Films that contain arsenic: minimum direct gap and ionisation energy

Here, 14 films that contain arsenic are listed with their minimum direct gap and ionisation energy. Each value was computed with PBE0@PBE in GPAW 26.7.0. The atomic positions and cells were relaxed with PBEsol beforehand.

\begin{tabular}{lrrrr}
\hline
crystal & crystal structure & film & minimum direct gap (eV) & ionisation energy (eV) \\
\hline
K4ZnAs2(11-20) & R-3m & 5.7 Å & 1.7 & 2.91 \\
AlInAsP(010) & Pm & 14.3 Å & 2.6 & 5.95 \\
AlInAs2(11-20) & R3m & 8.3 Å & 2.6 & 5.87 \\
Al2GaIn3As3P3(010) & Cm & 12.3 Å & 2.7 & 5.95 \\
Ga2AsP(11-20) & R3m & 7.8 Å & 2.9 & 5.87 \\
Al2GaAs3(11-20) & P3m1 & 4.0 Å & 3.3 & 6.25 \\
In2AsP(11-20) & R3m & 8.5 Å & 2.3 & 5.74 \\
NaSrAs(10-10) & P-62m & 6.7 Å & 1.5 & 3.68 \\
AlAs(11-20) & wurtzite & 16.0 Å & 3.0 & 6.09 \\
Ga3As2P(11-20) & P3m1 & 5.9 Å & 1.9 & 5.87 \\
BAs(110) & zinc blende & 6.8 Å & 3.1 & 5.98 \\
Al2SbAs(110) & – & 8 Å, Sb at the surface & 2.1 & 5.41 \\
Si2Ge2AsN3O2(100) & – & 10 Å, As at the surface & 3.1 & 6.21 \\
Al2GaBSb2As2(010) & Cm & 10.0 Å & 2.1 & 5.73 \\
\hline
\end{tabular}

Al2GaAs3(11-20) has a minimum direct gap of 3.3 eV. This is the largest minimum direct gap in the table. NaSrAs(10-10) has the smallest minimum direct gap, at 1.5 eV. Most crystals with a higher ionisation energy also show a larger minimum direct gap. This does not have to hold for every pair.

One exception can be seen when AlInAsP(010) is compared with Ga2AsP(11-20). AlInAsP(010) has the higher ionisation energy, 5.95 eV against 5.87 eV. But its minimum direct gap is smaller, 2.6 eV against 2.9 eV. Al2GaIn3As3P3(010) and Ga3As2P(11-20) have nearly the same ionisation energy, 5.95 eV and 5.87 eV. Their minimum direct gap, however, is clearly different: 2.7 eV against 1.9 eV.